## Crystals that contain nickel: degree of spin polarisation near the Fermi level, maximum atomic spin moment and density of states near the Fermi level

The degree of spin polarisation near the Fermi level, maximum atomic spin moment and density of states near the Fermi level shown below were computed for 16 crystals that contain nickel using LDA in SIESTA 5.4.2. The geometries were taken from an earlier relaxation with PBEsol. The mean atomic mass listed in the table follows from the formula alone and was not computed.

```
crystal              degree of spin polarisation (%)  max. spin moment of an atom (μB)  mean atomic mass (u)  DOS within 0.2 eV of the Fermi level (states/eV per atom)
Fe3NiO4 (Pmmm)                                 60.38                             3.642                 36.28                                                        0.8
Fe2Ni5Pd (Pmmm)                                59.81                             2.805                 63.95                                                        0.8
Fe3CoNiPt3 (P2/m)                              44.39                             2.746                108.80                                                        0.8
Fe3CoNiPd (Amm2)                               46.12                             2.698                 65.26                                                        0.9
Fe2CoNi5 (Pmmm)                                53.82                             2.659                 58.01                                                        0.7
Fe2NiPt (Pmmm)                                 39.51                             2.618                 91.37                                                        0.7
MnFe2Ni5 (C222)                                20.00                             2.612                 57.51                                                        1.1
Fe3Ni (Fm-3m)                                  60.12                             2.590                 56.56                                                        1.3
Fe2Ni3 (C2/m)                                  60.11                             2.557                 57.55                                                        1.0
FeCoNi (I4mm)                                  62.21                             2.474                 57.82                                                        1.2
CoNi2Pt3 (P4/mmm)                              43.69                             1.792                126.93                                                        1.4
Co2Ni3 (Immm)                                  72.83                             1.551                 58.79                                                        1.2
Ni5Pd2 (C2/m)                                  79.61                             0.704                 72.33                                                        1.7
CaCoNiAs2 (I-4m2)                              21.54                             0.368                 61.51                                                        0.9
Co4NiRuGe4 (P4/mmm)                            27.82                             0.341                 68.60                                                        1.0
Ni3O (P6_322)                                   2.66                             0.104                 48.02                                                        1.5
```

Crystals with a larger maximum atomic spin moment tend to have a lower density of states near the Fermi level. Among the departures from this tendency is Fe3Ni. Its maximum atomic spin moment of 2.590 μB exceeds the 0.368 μB of CaCoNiAs2, whereas its density of states near the Fermi level (1.3 states/eV per atom) is higher than the 0.9 states/eV per atom found for CaCoNiAs2. With maximum atomic spin moments of 2.659 μB and 2.612 μB, Fe2CoNi5 and MnFe2Ni5 are almost alike in this respect, but their densities of states near the Fermi level, 0.7 states/eV per atom and 1.1 states/eV per atom, are clearly apart.